Computed Debye temperature and mean nearest-neighbour distance, crystals of space group C2/m

Below are 10 crystals of space group C2/m with their Debye temperature and mean nearest-neighbour distance, all calculated with r2SCAN using VASP.

```
crystal    elastic Debye temperature (K)  mean nearest-neighbour distance (Å)
K4NiPdAs4                            206                               2.7523
AlNi                                 540                               2.4390
Si3Ge                                551                               2.3624
Cs8TeSeS2                            104                               3.5782
Pb2SeS                               216                               3.0181
AgNbO3                               274                               1.9561
Si3Sn                                445                               2.4049
SiO2                                1042                               1.7689
SiGe2                                435                               2.3857
Y2Si2O7                              560                               1.7414
```

Where the Debye temperature is higher, the mean nearest-neighbour distance tends to be smaller. Compare AlNi and AgNbO3: AlNi has the higher Debye temperature (540 K, 274 K), but the larger mean nearest-neighbour distance (2.4390 Å, 1.9561 Å). At 1042 K, the Debye temperature of SiO2 is the highest. At 104 K, that of Cs8TeSeS2 is the lowest.